Computed elastic constant C33, formation energy and bulk modulus for crystals of space group R-3m

This table holds elastic constant C33, formation energy and bulk modulus for 10 crystals of space group R-3m. The calculations used MACE-MPA-0 as implemented in MACE 0.3.16. Some of these crystals exist only on paper. The calculations do not show whether they can all be made.

| crystal | C33 (GPa) | formation energy (eV/atom) | bulk modulus (GPa) |
|---|---|---|---|
| KLuTe2 | 45.9 | -1.38 | 27.95 |
| CdPbTe2 | 62.3 | -0.37 | 42.00 |
| Cd2PI | 74.4 | -0.22 | 46.19 |
| MnCdTe2 | 76.5 | -0.23 | 46.77 |
| Ga2TeS | 85.1 | -0.27 | 62.09 |
| GeSnS2 | 91.4 | -0.29 | 65.09 |
| Mn2GaCdNi4 | 212.4 | -0.14 | 137.01 |
| Cr7Mo6 | 321.3 | 0.09 | 193.35 |
| TaNb2VN4 | 361.1 | -0.94 | 279.19 |
| AlGaAg2O4 | 438.1 | -1.73 | 147.11 |

- Across the table, the bulk modulus ranges from 27.95 GPa for KLuTe2 to 279.19 GPa for TaNb2VN4.
- Where the bulk modulus is higher, the elastic constant C33 is usually higher too.
- The trend fails for Cr7Mo6 and AlGaAg2O4. Cr7Mo6 has the higher bulk modulus of the two, 193.35 GPa against 147.11 GPa. Still, its elastic constant C33 is lower, at 321.3 GPa against 438.1 GPa.
- Of the crystals, 4 contain tellurium. Their mean bulk modulus is 44.70 GPa, against 144.66 GPa for the others.